This entry records work function, density of states near the Fermi level and maximum atomic spin moment of 9 films with (110) faces. The values were calculated with PBE, using SIESTA. Before these calculations, the structures had been relaxed with PBEsol.

```
crystal       crystal structure    film  work function (eV)  DOS within 0.2 eV of the Fermi level (states/eV per atom)  max. spin moment of an atom (μB)
MnGa(110)                P4/mmm   7.6 Å               4.327                                                      0.797                             3.058
AlCoCu(110)        half-Heusler   7.7 Å               4.199                                                      0.759                             1.698
Mn2AuIr(110)             P4/mmm   4.0 Å               4.391                                                      0.847                             4.177
Co3Pd(110)                 Pmmm   6.2 Å               4.867                                                      1.117                             1.853
Ni(110)                     fcc   6.1 Å               4.238                                                      1.706                             0.766
CoRu(110)                P4/mmm  10.8 Å               4.564                                                      1.601                             1.030
MnAu2(110)               I4/mmm  11.8 Å               4.548                                                      0.436                             4.134
MnZn(110)             CsCl type  10.4 Å               4.432                                                      0.736                             3.582
CoPt(110)                P4/mmm  11.3 Å               4.926                                                      1.256                             2.041
```

- The work function ranged from 4.199 eV for AlCoCu(110) to 4.926 eV for CoPt(110).
- Across these crystals, the work function showed no clear dependence on the density of states near the Fermi level.
- Of the crystals listed, 4 contain cobalt. Their mean work function was 4.639 eV, that of the others 4.387 eV.